This page collects calculated values of density and mean nearest-neighbour distance for 13 crystals of space group P4/mmm. All calculations were carried out in UPET 0.3.1 with PET-MAD-S 1.6.

| crystal | density (g/cm³) | mean nearest-neighbour distance (Å) |
|---|---|---|
| MgPbF4 | 6.4 | 2.2727 |
| LaIn5Ir | 8.9 | 2.9280 |
| Ga2Cu | 7.4 | 2.5135 |
| Cs2AuPCl6 | 4.2 | 2.6781 |
| SnPbF4 | 6.6 | 2.5306 |
| InCuAu2 | 14.0 | 2.8523 |
| Sr2Ti3PbO9 | 6.2 | 2.1125 |
| TiRu5W4 | 14.5 | 2.6900 |
| CsHg4As3 | 8.3 | 2.8957 |
| Th2AsP | 10.2 | 3.1167 |
| InAg6Sn | 9.8 | 2.9714 |
| Ca2SO | 2.8 | 2.6672 |
| TiVC2 | 5.3 | 2.1209 |

Taken as a whole, the entries with a higher density also show a larger mean nearest-neighbour distance in most cases. MgPbF4 and Cs2AuPCl6 run counter to this tendency. MgPbF4 has the higher density of the two, 6.4 g/cm³ against 4.2 g/cm³, but a smaller mean nearest-neighbour distance, 2.2727 Å against 2.6781 Å. The density is highest for TiRu5W4 and lowest for Ca2SO, with values of 14.5 g/cm³ and 2.8 g/cm³ respectively. Splitting the table by whether the crystals contain indium gives mean densities of 10.9 g/cm³ for those 3 and 7.2 g/cm³ for the rest.